**Calculated substitution energy and density of states near the Fermi level of chlorine-doped crystals**

The table below lists the substitution energy and density of states near the Fermi level of 8 chlorine-doped crystals. All values were calculated with PBE+D3(BJ) in GPAW.

```
crystal     crystal structure                      defect  substitution energy (eV)  DOS within 0.4 eV of the Fermi level (states/eV per atom)
NbInTe2Se2               P2/m  Cl-doped, cell of 24 atoms                     −1.14                                                       0.42
TaSe2                P6_3/mmc  Cl-doped, cell of 24 atoms                     −0.89                                                       0.57
TaWSe3S                  P3m1  Cl-doped, cell of 24 atoms                     −0.41                                                       0.27
TaMoS4                  P-6m2  Cl-doped, cell of 24 atoms                      0.67                                                       0.44
Sn2Te2SeS                P3m1  Cl-doped, cell of 24 atoms                     −1.35                                                       0.34
TiMoSe2S2               P-6m2  Cl-doped, cell of 24 atoms                     −0.68                                                       0.44
NbVW2S8                  Pmm2  Cl-doped, cell of 24 atoms                      0.82                                                       0.38
Pt3Se5S                  P3m1  Cl-doped, cell of 36 atoms                      0.49                                                       0.29
```

No crystal here exceeds Cl-doped TaSe2 in density of states near the Fermi level, which reaches 0.57 states/eV per atom, and none falls below Cl-doped TaWSe3S, which comes to 0.27 states/eV per atom. In these data the density of states near the Fermi level does not follow the substitution energy in any evident way.

Each defect is taken as neutral, and any atom added or removed is exchanged with the pure element.